This table gathers calculated values of the outward shift of the neighbours and maximum shift of a host atom for 13 point defects in crystals that contain oxygen. All of them come from MACE-MPA-0 calculations run in MACE.

| crystal | crystal structure | defect | mean outward shift of neighbours (Å) | max. shift of a host atom (Å) |
|---|---|---|---|---|
| Al2GaInO6 | R3 | Ga-on-Al antisite (site 2 of 2), cell of 40 atoms | 0.1 | 0.07 |
| BeO | P4_2/mnm | Be vacancy, cell of 31 atoms | 0.1 | 0.15 |
| SiO2 | rutile | Si vacancy, cell of 23 atoms | 0.1 | 0.15 |
| HfVO4 | Pmn2_1 | Hf-on-V antisite, cell of 24 atoms | 0.1 | 0.16 |
| Ba2NbFeO6 | P4/mmm | O vacancy (next to 1 Fe and 1 Nb), cell of 29 atoms | 0.0 | 0.19 |
| YNiO3 | Pnma | O vacancy (5-fold site), cell of 39 atoms | 0.1 | 0.20 |
| ScInO3 | R32 | In vacancy, cell of 39 atoms | 0.2 | 0.21 |
| Ba2CaWO6 | I4/m | Ba vacancy, cell of 29 atoms | 0.1 | 0.27 |
| BaTiO3 | Amm2 | O vacancy (next to 1 Ti), cell of 29 atoms | 0.3 | 0.33 |
| Ba2LaTlCu2O7 | Pmm2 | O vacancy (site 4 of 4), cell of 25 atoms | 0.0 | 0.37 |
| Li16Nb2N8O | R-3 | Li vacancy (next to 5 Li, 3 N and 1 O), cell of 26 atoms | -0.1 | 0.55 |
| MgZnO2 | P3m1 | Mg vacancy (site 2 of 3), cell of 35 atoms | 0.3 | 0.59 |
| LaYTa2O8 | C2 | Ta vacancy (site 2 of 2), cell of 23 atoms | -0.5 | 1.87 |

The largest maximum shift of a host atom in this set belongs to the Ta vacancy in LaYTa2O8 (1.87 Å), and the smallest maximum shift of a host atom belongs to the Ga-on-Al antisite in Al2GaInO6 (0.07 Å). The maximum shift of a host atom gives little indication of the outward shift of the neighbours here, since the two do not follow each other in any clear way.